The table below lists the maximum shift of a host atom and defect formation energy of 6 tantalum vacancies, as calculated with SevenNet-l3i5 in SevenNet 0.13.0.

```
crystal   crystal structure                                      defect  max. shift of a host atom (Å)  defect formation energy (eV)
Ta4Ru3W              I4/mmm                Ta vacancy, cell of 31 atoms                           0.16                          1.72
Ta2WMoN4               P3m1  Ta vacancy (site 2 of 2), cell of 31 atoms                           0.18                          1.33
TaWN2                  Imm2                Ta vacancy, cell of 31 atoms                           0.17                          1.71
TaAl                 P4/mmm                Ta vacancy, cell of 31 atoms                           0.06                          1.76
TaWSe4                    –         Ta vacancy, sheet, cell of 35 atoms                           0.15                          3.31
Ta3AlC2            P6_3/mmc  Ta vacancy (3-fold site), cell of 47 atoms                           0.07                          3.13
```

The largest maximum shift of a host atom in the table was that of the Ta vacancy in Ta2WMoN4 (0.18 Å), and the smallest was that of the Ta vacancy in TaAl (0.06 Å). The table showed a tendency for the defect formation energy to be lower in crystals where the maximum shift of a host atom was larger. Compared with the Ta vacancy in TaAl, the Ta vacancy in TaWSe4 had a larger maximum shift of a host atom, 0.15 Å against 0.06 Å, and yet a higher defect formation energy, 3.31 eV against 1.76 eV, contrary to the tendency. All defects were treated as neutral, and their energies referred to atoms exchanged with the pure elements.